The table below lists the longitudinal speed of sound, transverse speed of sound and Young's modulus of 7 crystals that contain ruthenium, all calculated with PET-OMAD-S in UPET 0.3.1.

| crystal | longitudinal speed of sound (km/s) | transverse speed of sound (km/s) | Young's modulus (GPa) |
|---|---|---|---|
| Hf2AlRu3 (P-3m1) | 5.16 | 2.8 | 253.09 |
| Sc3RhRu2 (P-3m1) | 5.36 | 2.8 | 156.85 |
| AlRu4Ge3 (Im-3m) | 5.77 | 3.0 | 241.64 |
| Al4Ru3Os (Im-3m) | 6.08 | 3.3 | 264.23 |
| Al8RuOs3 (Immm) | 6.12 | 3.6 | 285.19 |
| Ru3OsSi4 (Im-3m) | 6.39 | 3.4 | 306.33 |
| RuP2 (Pnnm) | 7.29 | 4.3 | 286.20 |

Among these crystals, Sc3RhRu2 has the lowest Young's modulus, 156.85 GPa, while Ru3OsSi4 has the highest Young's modulus, 306.33 GPa. If you compare two crystals from the table, the one with the higher Young's modulus usually also has the higher longitudinal speed of sound. The tendency does not hold for Hf2AlRu3 and Sc3RhRu2. The Young's modulus of Hf2AlRu3 is higher, 253.09 GPa compared with 156.85 GPa, but its longitudinal speed of sound, 5.16 km/s, is lower than that of Sc3RhRu2, 5.36 km/s. Averaged over the 3 crystals that contain osmium, the Young's modulus is 285.25 GPa. For the remaining crystals the average is 234.44 GPa.